Maximum gap near the Fermi level and distance to the site's neighbours across point defects in crystals that contain oxygen

For 11 point defects in crystals that contain oxygen, we calculated the maximum gap near the Fermi level and distance to the site's neighbours. The calculations used PBEsol and were carried out in Quantum ESPRESSO.

```
crystal   crystal structure                                            defect  max. gap near the Fermi level (eV)  mean distance to neighbours (Å)
BaCO3                  C2/m                                           16.7% B                                 4.2                           1.3679
RbSO2F               P2_1/m                                           12.5% H                                 1.7                           1.3894
Si3GeO8                  C2                         B-doped, cell of 24 atoms                                 4.5                           1.4582
Ga3InO6                  Cm                                           16.7% N                                 0.7                           1.9135
SiO2                 rutile                                           6.25% F                                 4.3                           1.9695
TaAlO4                 P2/c                        Mo-doped, cell of 24 atoms                                 2.2                           1.9742
GeO2               P4_2/mnm  12.5% F, −1.6% biaxial strain in the (001) plane                                 0.9                           2.0518
TiO2                   Pnma                                           6.25% F                                 2.9                           2.0688
W3MoO12                Amm2                        Cl-doped, cell of 32 atoms                                 0.5                           2.2916
Ba4Nb2O9             P6_3/m                         K-doped, cell of 30 atoms                                 3.9                           2.6000
LaAlO3                 R-3c                                          12.5% Sr                                 4.0                           2.7134
```

There is no clear link between the maximum gap near the Fermi level and the distance to the site's neighbours in these crystals. Of all the crystals here, LaAlO3 with 12.5% Sr has the largest distance to the site's neighbours, at 2.7134 Å. BaCO3 with 16.7% B has the smallest, at 1.3679 Å.